Data: density of states near the Fermi level, distance to the site's neighbours and change in volume per atom of 13 point defects in crystals that contain tungsten, each value calculated in the unnamed plane-wave code with r2SCAN.

| crystal | crystal structure | defect | DOS within 0.4 eV of the Fermi level (states/eV per atom) | mean distance to neighbours (Å) | change in volume (%) |
|---|---|---|---|---|---|
| WB3 | R-3m | C-doped, cell of 32 atoms | 0.123 | 1.656 | -0.40 |
| WMoSi4C6 | P3m1 | B-doped, cell of 48 atoms | 0.285 | 1.758 | -1.26 |
| WB2 | P6_3/mmc | 3.12% Ga | 0.261 | 1.913 | 2.62 |
| TiAl2W3C2 | P3m1 | Mo-doped, cell of 32 atoms | 0.425 | 2.136 | 0.03 |
| Nb4WCN4 | P3m1 | P-doped, cell of 40 atoms | 0.186 | 2.344 | 2.11 |
| Ni4W | I4/m | Pt-doped, cell of 30 atoms | 0.964 | 2.587 | 1.65 |
| ZrWMo2Si4 | Pmm2 | Ta-doped, cell of 32 atoms | 0.457 | 2.604 | 0.03 |
| WMoSi2Ge2 | Amm2 | 16.7% Hf | 0.217 | 2.710 | 1.43 |
| WSiGe | Pmmn | Zr-doped, cell of 24 atoms | 0.214 | 2.745 | 2.43 |
| W3Mo2 | Fmmm | 16.7% Nb | 0.480 | 2.766 | 1.15 |
| Ti3Al8W | Amm2 | Mn-doped, cell of 36 atoms | 0.467 | 2.789 | -0.48 |
| Ta2NbWMo2 | Cmm2 | Hf-doped, cell of 24 atoms | 0.730 | 2.822 | 0.68 |
| TaW2 | Fmmm | 12.5% Nb, −1.2% biaxial strain in the (001) plane | 0.575 | 2.957 | 0.71 |

The largest change in volume per atom belongs to WB2 with 3.12% Ga (2.62 %), the smallest change in volume per atom to B-doped WMoSi4C6 (-1.26 %). The change in volume per atom does not follow the density of states near the Fermi level in any evident way in this table.